Runs with rev-vdW-DF2 in VASP give the electron affinity and minimum direct gap of 9 sheets that contain hydrogen shown below.

<table>
<tr><th>crystal</th><th>form</th><th>electron affinity (eV)</th><th>minimum direct gap (eV)</th></tr>
<tr><td>LiHO</td><td>single layer</td><td>1.6</td><td>3.7</td></tr>
<tr><td>MgH2O2</td><td>single layer</td><td>1.6</td><td>3.0</td></tr>
<tr><td>SnPHO3</td><td>single layer</td><td>2.3</td><td>4.1</td></tr>
<tr><td>PbHClO</td><td>single layer</td><td>2.7</td><td>3.4</td></tr>
<tr><td>SiH</td><td>2 layers</td><td>3.2</td><td>2.2</td></tr>
<tr><td>LiH2NO3</td><td>single layer</td><td>3.9</td><td>2.6</td></tr>
<tr><td>Si3H</td><td>turned 180°, H over a hollow</td><td>3.9</td><td>1.4</td></tr>
<tr><td>GeH</td><td>3 layers</td><td>4.2</td><td>0.8</td></tr>
<tr><td>MoSiH4N2</td><td>2 layers</td><td>4.7</td><td>2.0</td></tr>
</table>

Sorting by minimum direct gap roughly reverses the order by electron affinity: the larger the minimum direct gap, the smaller the electron affinity, on the whole. Compare SnPHO3 with MgH2O2: the minimum direct gap of SnPHO3 is larger at 4.1 eV (against 3.0 eV), but its electron affinity of 2.3 eV is larger than the 1.6 eV of MgH2O2.